## Worked example: the maximum gap near the Fermi level, maximum shift of a host atom and defect formation energy of silicon interstitials

We begin with a table of 9 silicon interstitials. It shows the maximum gap near the Fermi level, maximum shift of a host atom and defect formation energy of each crystal, calculated in VASP with r2SCAN.

| crystal | crystal structure | defect | max. gap near the Fermi level (eV) | max. shift of a host atom (Å) | defect formation energy (eV) |
|---|---|---|---|---|---|
| MgSiAs2 | I-42d | Si interstitial, cell of 33 atoms | 1.1 | 0.7 | 3.2 |
| Si5GeSn2 | P-42m | Si interstitial, cell of 33 atoms | 0.4 | 0.1 | 3.9 |
| Si | P6_3/mmc | Si interstitial, cell of 37 atoms | 0.4 | 0.1 | 3.9 |
| Si3Ge4Sn | P-43m | Si interstitial, cell of 33 atoms | 0.3 | 0.1 | 4.4 |
| Si3Ge5 | P-43m | Si interstitial, cell of 33 atoms | 0.5 | 0.1 | 4.6 |
| BaSi6N8O | Imm2 | Si interstitial, cell of 33 atoms | 1.4 | 0.7 | 5.1 |
| YScSi2O7 | C2 | Si interstitial, cell of 34 atoms | 2.2 | 1.3 | 5.3 |
| MgSiN2 | Pna2_1 | Si interstitial, cell of 33 atoms | 1.8 | 0.9 | 8.7 |
| SiC | P6_3mc | Si interstitial, cell of 49 atoms | 0.3 | 0.2 | 10.2 |

It is useful to divide the table into two groups. For the 3 crystals that contain germanium, the mean maximum gap near the Fermi level is 0.4 eV. For the other crystals it is 1.2 eV. The table suggests a connection between maximum gap near the Fermi level and maximum shift of a host atom. Crystals with a larger maximum gap near the Fermi level usually show a larger maximum shift of a host atom as well. Not every crystal fits this picture. For the Si interstitial in Si3Ge5 the maximum gap near the Fermi level is 0.5 eV, which is larger than the 0.3 eV of the Si interstitial in SiC, but for the Si interstitial in SiC the maximum shift of a host atom is 0.2 Å, and that of the Si interstitial in Si3Ge5, 0.1 Å, is smaller.

All defects in this section are neutral. Their energies are given for atoms exchanged with the pure elements.